## Calculated effective hole mass, band gap, formation energy and density of crystals of space group Cmm2 that contain oxygen

Calculated with PBEsol in VASP 6.6.1, the effective hole mass, band gap, formation energy and density of 10 crystals of space group Cmm2 that contain oxygen are summarized in the following table.

| crystal | hole mass (mₑ) | band gap (eV) | formation energy (eV/atom) | density (g/cm³) |
|---|---|---|---|---|
| Hf2SiSnO8 | 1.942 | 2.87 | -2.865 | 7.87 |
| Hf2NbAlO8 | 1.932 | 2.50 | -3.242 | 7.39 |
| ZrHfTi2O8 | 2.357 | 2.32 | -3.333 | 5.97 |
| HfSiGeSnO8 | 1.524 | 2.08 | -2.394 | 6.97 |
| Ba2Ti3PbO9 | 0.818 | 1.83 | -2.950 | 6.70 |
| TiGe2SnO8 | 1.500 | 1.59 | -2.084 | 5.88 |
| Nb2MoO8 | 2.282 | 1.29 | -2.480 | 4.46 |
| Ta2MoO8 | 2.395 | 1.26 | -2.574 | 6.41 |
| NbCu3S2O2 | 1.277 | 1.21 | -0.829 | 4.29 |
| V2MoO8 | 1.881 | 0.70 | -2.200 | 3.83 |

There is a clear tendency for the band gap to be larger in crystals whose density is higher. Exceptions do occur. Ba2Ti3PbO9 has a higher density than ZrHfTi2O8 (6.70 g/cm³ against 5.97 g/cm³), yet its band gap is smaller (1.83 eV against 2.32 eV). A further exception is Ta2MoO8 compared with TiGe2SnO8: its density is higher (6.41 g/cm³ against 5.88 g/cm³), yet its band gap is smaller (1.26 eV against 1.59 eV). Moving down the group in the series V2MoO8 3.83 g/cm³, Nb2MoO8 4.46 g/cm³, Ta2MoO8 6.41 g/cm³, the density rises at every step. Calculations of this kind do not show whether all of these crystals can be made, and some of them exist only on paper.